Listed: elastic constant C11, elastic constant C12 and Young's modulus of 11 crystals of three elements, computed with vdW-DF3-opt2 in Quantum ESPRESSO 7.5.

| crystal | C11 (GPa) | C12 (GPa) | Young's modulus (GPa) |
|---|---|---|---|
| ScAlO3 (R3c) | 377.2 | 173 | 258.4 |
| PtIrSi (half-Heusler) | 457.0 | 139 | 239.9 |
| InNi2Cu (P4/mmm) | 218.6 | 117 | 175.2 |
| TiPtGe (half-Heusler) | 210.7 | 134 | 159.6 |
| Y3MgO (Pm-3m) | 132.4 | 43 | 121.4 |
| InNiSb (half-Heusler) | 143.4 | 59 | 88.5 |
| La3MgO (Pm-3m) | 106.5 | 36 | 85.0 |
| GaInS3 (P6_3/mmc) | 104.8 | 78 | 68.5 |
| GaAgSe2 (P-4m2) | 81.9 | 30 | 43.8 |
| GaInSe3 (P6_3/mmc) | 77.1 | 66 | 41.7 |
| GaAgTe2 (P-4m2) | 63.6 | 30 | 37.9 |

The elastic constant C11 ranges from 63.6 GPa for GaAgTe2 to 457.0 GPa for PtIrSi. A tendency is seen: as the elastic constant C11 rises, the Young's modulus mostly rises with it. Compare PtIrSi (elastic constant C11 457.0 GPa, Young's modulus 239.9 GPa) with ScAlO3 (elastic constant C11 377.2 GPa, Young's modulus 258.4 GPa). PtIrSi has the higher elastic constant C11, yet the lower Young's modulus. The 4 crystals that contain gallium have a mean elastic constant C11 of 81.8 GPa, the others a mean of 235.1 GPa.